### A table of crystals of space group P4/mbm with their minimum optical phonon frequency and volume per atom

The table below listed the minimum optical phonon frequency and volume per atom of 9 crystals of space group P4/mbm, all calculated with SevenNet-l3i5 in SevenNet.

```
crystal    min. optical phonon at Γ (cm⁻¹)  volume per atom (Å³)
Sr2ZrSnO6                            −86.2                14.085
K3CrF7                               −58.5                16.564
K3SiBr7                              −34.1                34.867
Th3Pb2                                32.1                32.129
Ca3Hg2                                41.9                30.905
Ca3In2                                52.4                32.080
Th3Si2                                55.1                25.627
Ca3Ag2                                57.8                29.465
Cr3B2                                136.1                 9.046
```

The highest minimum optical phonon frequency in the table belonged to Cr3B2, at 136.1 cm⁻¹, while Sr2ZrSnO6 had the lowest minimum optical phonon frequency, at −86.2 cm⁻¹. Knowing the volume per atom of a crystal in this set did not tell us much about its minimum optical phonon frequency.

Where the table listed a negative phonon frequency, that frequency was in fact imaginary, and so the structure was not stable in the form that was computed.